Ionisation energy, electron affinity and band gap in films with (11-20) faces

The ionisation energy, electron affinity and band gap shown here were calculated for 12 films with (11-20) faces with GPAW 26.7.0 at the WC level. The crystal structures had been relaxed with PBE before these calculations.

| crystal | crystal structure | film | ionisation energy (eV) | electron affinity (eV) | band gap (eV) |
|---|---|---|---|---|---|
| MgZnO2(11-20) | R3m | 9.8 Å | 5.63 | 3.8 | 1.80 |
| Li2HfF6(11-20) | P-31m | 5.0 Å | 8.49 | 1.7 | 6.78 |
| Cd2SeS(11-20) | R3m | 8.6 Å | 5.88 | 4.5 | 1.42 |
| Al2InSb2As(11-20) | P3m1 | 8.7 Å | 4.91 | 4.0 | 0.86 |
| In2AsP(11-20) | P3m1 | 6.4 Å | 5.29 | 4.2 | 1.14 |
| Ga3SbAsP(11-20) | P3m1 | 8.2 Å | 4.92 | 4.0 | 0.93 |
| Ga2AsP(11-20) | R3m | 6.0 Å | 5.24 | 4.9 | 0.37 |
| CsRbH2(11-20) | R-3m | 4.4 Å | 3.19 | 0.8 | 2.41 |
| GaP(11-20) | wurtzite | 5.8 Å | 5.66 | 4.5 | 1.14 |
| GaInBiAs(11-20) | R3m | 8.9 Å | 4.49 | 4.0 | 0.49 |
| In2PN(11-20) | P3m1 | 7.8 Å | 5.25 | 4.6 | 0.68 |
| GaInAsN(11-20) | R3m | 3.8 Å | 5.32 | 3.5 | 1.78 |

Most crystals with a larger band gap have a smaller electron affinity, with some exceptions. Compare Cd2SeS(11-20) and Al2InSb2As(11-20). With 1.42 eV, the band gap of Cd2SeS(11-20) is larger than the 0.86 eV of Al2InSb2As(11-20), yet its electron affinity, 4.5 eV, is larger than 4.0 eV. The tendency likewise fails for GaP(11-20) and GaInBiAs(11-20). With 1.14 eV against 0.49 eV, GaP(11-20) has the larger band gap, while its electron affinity (4.5 eV) is larger than that of GaInBiAs(11-20) (4.0 eV). No crystal in the table exceeds the band gap of Li2HfF6(11-20), 6.78 eV, and none falls below that of Ga2AsP(11-20), 0.37 eV.